# Computed gap between filled and empty levels and maximum atomic spin moment of point defects in crystals that contain tellurium

Below are HSE06 values of gap between filled and empty levels and maximum atomic spin moment for 9 point defects in crystals that contain tellurium, obtained with VASP 6.6.1. All crystal structures had been relaxed with PBEsol prior to these calculations.

```
crystal     crystal structure                                                            defect  gap between filled and empty levels (eV)  max. spin moment of an atom (μB)
Mo4Te4SeS3                  –  Mo vacancy (next to 2 S, 1 Se and 3 Te), sheet, cell of 35 atoms                                     0.491                             0.370
GaAgTe2                 I-42d                                        Se-doped, cell of 32 atoms                                     0.517                             0.325
MgTe                 wurtzite                                        Sb-doped, cell of 36 atoms                                     0.610                             0.292
CdTe                 wurtzite                                        Bi-doped, cell of 36 atoms                                     0.158                             0.235
ZnTe                 wurtzite                               Zn-on-Te antisite, cell of 36 atoms                                     0.025                             0.229
NaSbTeSe                  R3m                               Se-on-Sb antisite, cell of 28 atoms                                     0.451                             0.174
GaTe                        –                        Ga-on-Te antisite, sheet, cell of 36 atoms                                     0.161                             0.157
GeSb2Te3S                   –                         Sb-on-S antisite, sheet, cell of 28 atoms                                     0.000                             0.115
ScNbSi2Te8                 Cm              Si vacancy (next to 1 Sc and 3 Te), cell of 35 atoms                                     0.000                             0.000
```

Among these crystals, the Mo vacancy in Mo4Te4SeS3 shows the largest maximum atomic spin moment and the Si vacancy in ScNbSi2Te8 the smallest, with 0.370 μB and 0.000 μB. A larger maximum atomic spin moment tends to go with a larger gap between filled and empty levels.

One departure: the Mo vacancy in Mo4Te4SeS3 exceeds Sb-doped MgTe in maximum atomic spin moment (0.370 μB against 0.292 μB), while its gap between filled and empty levels of 0.491 eV is smaller than the 0.610 eV of Sb-doped MgTe. A further exception is Bi-doped CdTe: its maximum atomic spin moment is larger than that of the Se-on-Sb antisite in NaSbTeSe (0.235 μB vs. 0.174 μB), yet its gap between filled and empty levels is smaller (0.158 eV vs. 0.451 eV).